## Screening of crystals of space group P2/m: mean nearest-neighbour distance, density of states near the Fermi level and formation energy

The table below lists the mean nearest-neighbour distance, density of states near the Fermi level and formation energy of 8 crystals of space group P2/m, calculated with PBE+D3(BJ) in VASP.

| crystal | mean nearest-neighbour distance (Å) | DOS within 0.2 eV of the Fermi level (states/eV per atom) | formation energy (eV/atom) |
|---|---|---|---|
| ZrHfTe2Se2 | 2.741 | 0.213 | −1.088 |
| TaPtTe4 | 2.736 | 0.601 | −0.206 |
| NbPtSe4 | 2.554 | 0.612 | −0.443 |
| TiSnS4 | 2.466 | 0.162 | −0.890 |
| NbPtS4 | 2.422 | 0.618 | −0.640 |
| VGaSe2S2 | 2.417 | 0.517 | −0.536 |
| GaPSe2S2 | 2.390 | 0.308 | −0.205 |
| VCrS4 | 2.318 | 0.555 | −0.827 |

The largest mean nearest-neighbour distance in the table belongs to ZrHfTe2Se2, with 2.741 Å. At the other end of the range lies VCrS4, with 2.318 Å. The data do not indicate a systematic dependence of the mean nearest-neighbour distance on the formation energy.